Outward shift of the neighbours and defect formation energy of vanadium vacancies

The table lists the outward shift of the neighbours and defect formation energy of 13 vanadium vacancies, calculated with PET-OMat-S in UPET.

| crystal | crystal structure | defect | mean outward shift of neighbours (Å) | defect formation energy (eV) |
|---|---|---|---|---|
| VMoN2 | P6_3/mmc | V vacancy, cell of 31 atoms | 0.07 | 4.0 |
| Nb2VN3 | P-6m2 | V vacancy, cell of 23 atoms | 0.10 | 3.8 |
| TaNbVN3 | P3m1 | V vacancy, cell of 23 atoms | 0.10 | 3.6 |
| TiVSi4 | P2/c | V vacancy, cell of 23 atoms | -0.03 | 3.5 |
| TaVC2 | P4/mmm | V vacancy, cell of 31 atoms | 0.05 | 3.4 |
| TiNb2VN4 | P-3m1 | V vacancy, cell of 31 atoms | 0.07 | 2.8 |
| V5Si3 | P6_3/mcm | V vacancy (15-fold site), cell of 31 atoms | 0.00 | 2.7 |
| TaV2 | cubic Laves | V vacancy, cell of 23 atoms | -0.14 | 2.6 |
| VAlCo2 | Heusler | V vacancy, cell of 31 atoms | 0.03 | 2.3 |
| VMoB4 | Pmmm | V vacancy, cell of 23 atoms | -0.03 | 1.8 |
| Rb4VS4 | P-43m | V vacancy, cell of 35 atoms | 0.89 | 1.7 |
| Nb2VCN2 | I4/mmm | V vacancy, cell of 29 atoms | 0.06 | 1.6 |
| HfTiVN3 | P3m1 | V vacancy, cell of 23 atoms | 0.06 | 1.3 |

The largest outward shift of the neighbours in the table belongs to the V vacancy in Rb4VS4, 0.89 Å, the smallest to the V vacancy in TaV2, -0.14 Å. Sorting by outward shift of the neighbours leaves the defect formation energy without any clear pattern. Each defect is neutral, and its energy counts atoms as exchanged with the pure elements.